# Calculated values: density and volume per atom of crystals of space group Pnma that contain germanium

This table covers 17 crystals of space group Pnma that contain germanium. Their density and volume per atom were obtained from calculations with r2SCAN in VASP 6.6.1.

| crystal | density (g/cm³) | volume per atom (Å³) |
|---|---|---|
| CsGeI3 | 4.619 | 42.2 |
| Sr2Ge | 4.071 | 33.7 |
| LaGe | 6.518 | 26.9 |
| Pt2Ge3 | 11.463 | 17.6 |
| PdGe | 9.207 | 16.1 |
| IrGe | 14.027 | 15.7 |
| Pt2Ge | 16.353 | 15.7 |
| RhGe | 9.637 | 15.1 |
| HfNiGe | 11.377 | 15.1 |
| RuGe | 9.795 | 14.7 |
| TiNiGe | 7.224 | 13.7 |
| MgGeO2 | 4.002 | 13.4 |
| NiGe | 8.214 | 13.3 |
| CoGe | 8.524 | 12.8 |
| Ni2Ge | 9.092 | 11.6 |
| CaGeO3 | 5.121 | 10.4 |
| MgGeO3 | 5.249 | 9.2 |

The table shows no clear relation between the density and the volume per atom. Density is obtained by dividing the mean atomic mass by the volume per atom. When the mass is given in u and the volume in Å³, the factor 1.6605 converts the result to g/cm³. Among the crystals listed, Pt2Ge has the highest density, at 16.353 g/cm³, and MgGeO2 the lowest density, at 4.002 g/cm³.